**Crystals that contain lutetium: band gap and effective hole mass**

The table below lists the band gap and effective hole mass of 6 crystals that contain lutetium, all calculated with LDA in GPAW. Before these calculations, the crystal structures had been relaxed with r2SCAN.

```
crystal,band gap (eV),hole mass (mₑ)
LuAlGa2Se6 (R3),0.358,0.8
LuAlGa2S6 (R3),1.078,0.9
LaLuY2O6 (Pm),3.843,1.1
LuAlGa2O6 (R3),3.140,2.0
LuYSi2O7 (C2/c),4.585,2.5
LuAl2GaO6 (R3),3.918,3.0
```

Comparing the columns, crystals with a larger band gap mostly have a larger effective hole mass as well. An exception appears with LaLuY2O6 and LuAlGa2O6. Although LaLuY2O6 has the larger band gap (3.843 eV against 3.140 eV), its effective hole mass of 1.1 mₑ is smaller than the 2.0 mₑ of LuAlGa2O6. In the sequence LuAlGa2O6 3.140 eV, LuAlGa2S6 1.078 eV, LuAlGa2Se6 0.358 eV, only one element is replaced by the next one down its group, and each step lowers the band gap.